## Band gap and formation energy for a set of crystals of space group Imma that contain silicon

This file holds band gap and formation energy for 12 crystals of space group Imma that contain silicon. The values come from PBEsol calculations run in GPAW.

```
crystal	band gap (eV)	formation energy (eV/atom)
SiGeC	0.0	0.69
Cu4SiGe	0.0	0.01
Ti2CdSi	0.0	-0.32
Hf4SiC	0.0	-0.36
Zr4SiC	0.0	-0.43
Ge2SiN4	2.3	-0.46
WMoSi4	0.0	-0.52
Hf2SiN4	1.0	-1.25
ZrHfSi2S2	0.0	-1.30
ZnCoSiO4	0.6	-1.68
MgZnSiO4	3.1	-2.39
SiO2	5.5	-2.76
```

The highest formation energy belongs to SiGeC (0.69 eV/atom). The lowest formation energy belongs to SiO2 (−2.76 eV/atom). The table shows a trend. Where the band gap is larger, the formation energy is mostly lower. Ge2SiN4 is an exception. Its band gap is larger than that of ZrHfSi2S2 (2.3 eV against 0.0 eV). Yet its formation energy is higher: −0.46 eV/atom against −1.30 eV/atom.